The table lists band gaps for 10 crystals of space group P4/mmm, calculated with PBE in Quantum ESPRESSO. Structures were relaxed beforehand with r2SCAN. Mean atomic masses follow from the formulas, not from the calculations.

```
crystal     mean atomic mass (u)  band gap (eV)
GaIrRe6                      172            0.0
CsPbI2Br                     135            1.4
CdAg                         110            0.0
CsGeI2Br                     108            0.5
ZrTi2Pb3O9                    64            1.7
Ba3Ti2TaO9                    56            0.0
Li6BiSb                       47            0.4
La2ScAlO6                     45            3.0
Ti2Al5Ru                      41            0.0
K2PdF4                        37            1.3
```

The mean atomic mass does not follow the band gap in any clear way here. The mean band gap is 1.6 eV among the 3 crystals that contain oxygen and 0.5 eV among the others.

With PBE, calculated band gaps tend to be smaller than measured values.